**Volume per atom, density, formation energy and density of states near the Fermi level of crystals that contain silver**

None of the values below were measured. The volume per atom, density, formation energy and density of states near the Fermi level of these 8 crystals that contain silver were calculated with PBEsol in VASP.

```
crystal,structure,volume per atom (Å³),density (g/cm³),formation energy (eV/atom),DOS within 0.2 eV of the Fermi level (states/eV per atom)
Cu2Ag,P4/nmm,13.743,9.5,0.174,0.3
GaTlAg2O4,P-3m1,13.840,8.3,-0.841,0.2
AgRu3,Cmmm,14.014,12.2,0.531,1.3
AlCuAg,C2/m,14.464,7.6,-0.067,0.3
In2Ni3Ag,I4mm,15.492,9.2,0.028,0.6
InNi2AgBi,P3m1,17.718,10.3,-0.011,0.4
Ag2HgSi,F-43m,17.843,10.3,0.288,0.5
InAg,P4mm,20.126,9.2,0.013,0.4
```

AgRu3 tops the list for density of states near the Fermi level with 1.3 states/eV per atom, while GaTlAg2O4 comes last with 0.2 states/eV per atom. Where the density of states near the Fermi level is higher, the formation energy is mostly higher too. The tendency has exceptions, among them InNi2AgBi and Cu2Ag. Although the density of states near the Fermi level of InNi2AgBi is higher, at 0.4 states/eV per atom against 0.3 states/eV per atom, its formation energy is lower: -0.011 eV/atom against 0.174 eV/atom.